We calculated density, formation energy and volume per atom for 15 crystals that contain germanium. The runs used rev-vdW-DF2 in VASP. Results are in the table. Note on the mass column: it is taken from the formula and was not calculated. The calculations say nothing about whether all these crystals can be made. Some exist only on paper.

| crystal | density (g/cm³) | formation energy (eV/atom) | mean atomic mass (u) | volume per atom (Å³) |
|---|---|---|---|---|
| La2GeCl2 (R-3m) | 4.6 | -1.81 | 84 | 30.352 |
| Sc2GeSb2Te7 (P3m1) | 5.9 | -0.57 | 108 | 30.256 |
| Ge4Sb3Br3 (P2_1/m) | 5.1 | -0.15 | 90 | 29.120 |
| Ge3Bi2Te4Se2 (R3m) | 6.8 | -0.15 | 119 | 28.829 |
| VGe2SbTe5 (P3m1) | 6.4 | -0.11 | 106 | 27.756 |
| GeSnTeSe (Pm) | 6.0 | -0.24 | 99 | 27.729 |
| Ge4Se3S (P-1) | 5.1 | -0.28 | 70 | 22.867 |
| WGeSe4 (P2/m) | 7.0 | -0.24 | 95 | 22.473 |
| GePb4C3 (P6_3mc) | 8.8 | 1.26 | 117 | 22.017 |
| GeSnO2 (Pmn2_1) | 5.1 | -1.31 | 56 | 18.145 |
| Si3Ge2Pb3C4 (P3m1) | 7.0 | 0.71 | 75 | 17.794 |
| NbSi5Ge3C3 (P3m1) | 4.6 | 0.16 | 41 | 14.788 |
| Ge2O3 (R-3) | 4.7 | -1.61 | 39 | 13.677 |
| MgGeO2 (Pnma) | 3.9 | -2.09 | 32 | 13.669 |
| Ni3GeO4 (Cm) | 6.6 | -0.78 | 39 | 9.839 |

La2GeCl2 has the largest volume per atom in the table, at 30.352 Å³. Ni3GeO4 has the smallest, at 9.839 Å³. The trend is positive. Crystals whose mean atomic mass is higher usually show a larger volume per atom. GePb4C3 and La2GeCl2 go against this. GePb4C3 has the higher mean atomic mass (117 u against 84 u), yet its volume per atom is smaller: 22.017 Å³ against 30.352 Å³.